For 10 films with (10-10) faces, we calculated the surface energy relative to the bulk and H2 and band gap with PBEsol in VASP 6.6.1, and the results are collected in the table below.

| crystal | crystal structure | film | surface energy against bulk and H2 (J/m²) | band gap (eV) |
|---|---|---|---|---|
| Ge(10-10) | P6_3/mmc | 10.4 Å, H-capped | 0.30 | 0.7 |
| SiGe3(10-10) | P6_3mc | 10.3 Å, H-capped | 0.27 | 0.7 |
| C(10-10) | P6_3/mmc | 4.3 Å, H-capped | -0.65 | 2.6 |
| Sn(10-10) | P6_3/mmc | 8.0 Å, H-capped | 0.41 | 0.6 |
| GeSn(10-10) | P-3m1 | 7.4 Å, H-capped | 0.25 | 0.0 |
| SiC(10-10) | wurtzite | 5.3 Å, H-capped | 0.01 | 3.3 |
| Ge3Sn(10-10) | P-3m1 | 3.6 Å, H-capped | 0.28 | 1.1 |
| SiSn(10-10) | P-3m1 | 3.7 Å, H-capped | 0.25 | 1.5 |
| SnC(10-10) | P6_3mc | 12.3 Å, H-capped | -0.17 | 1.5 |
| SiGe(10-10) | wurtzite | 6.8 Å, H-capped | 0.22 | 1.0 |

The surface energy relative to the bulk and H2 ranges from -0.65 J/m² for C(10-10) to 0.41 J/m² for Sn(10-10). With few exceptions, the band gap is smaller where the surface energy relative to the bulk and H2 is higher.

One departure from this trend involves Ge(10-10) and GeSn(10-10): although the surface energy relative to the bulk and H2 of Ge(10-10) is higher (0.30 J/m² versus 0.25 J/m²), its band gap, 0.7 eV, is larger than that of GeSn(10-10), 0.0 eV. For the 3 entries that contain carbon, the mean surface energy relative to the bulk and H2 is -0.27 J/m², against 0.28 J/m² for the others.